## Crystals that contain gadolinium, maximum atomic spin moment and formation energy from calculation

The table lists the calculated maximum atomic spin moment and formation energy of 11 crystals that contain gadolinium, obtained with PBE+U in VASP. The mean atomic mass follows directly from the composition and is not a result of the calculations.

| crystal | structure | max. spin moment of an atom (μB) | formation energy (eV/atom) | mean atomic mass (u) |
|---|---|---|---|---|
| Na3GdIn6Au2 | P6_3/mmc | 7.05 | -0.267 | 109 |
| Gd5Al2Ni2 | Pbam | 7.02 | -0.364 | 106 |
| Gd6Al8Ga8Pd7 | Fm-3m | 7.01 | -0.679 | 85 |
| GdZn9Ag2 | P6_3/mmc | 6.96 | -0.148 | 80 |
| GdCo12Si6 | R-3m | 6.95 | -0.363 | 54 |
| GdAlGa6In3 | R-3c | 6.95 | -0.020 | 86 |
| GdPt2C | P6_222 | 6.90 | -0.466 | 140 |
| Gd6Co6AsP16 | I-43m | 6.89 | -0.794 | 64 |
| GdTiB3C | Pbam | 6.87 | -0.496 | 42 |
| GdFeO3 | Pnma | 6.84 | -2.832 | 52 |
| Gd2Ta2Cl2O7 | C2/m | 6.84 | -3.439 | 66 |

The maximum atomic spin moment averages 6.99 μB among the 3 crystals that contain aluminium and 6.91 μB among the rest. The maximum atomic spin moment broadly follows the formation energy: crystals whose formation energy is higher mostly have a larger maximum atomic spin moment. The tendency does not hold for GdAlGa6In3 and Gd5Al2Ni2: the formation energy of GdAlGa6In3 is higher (-0.020 eV/atom against -0.364 eV/atom), while its maximum atomic spin moment is smaller (6.95 μB against 7.02 μB).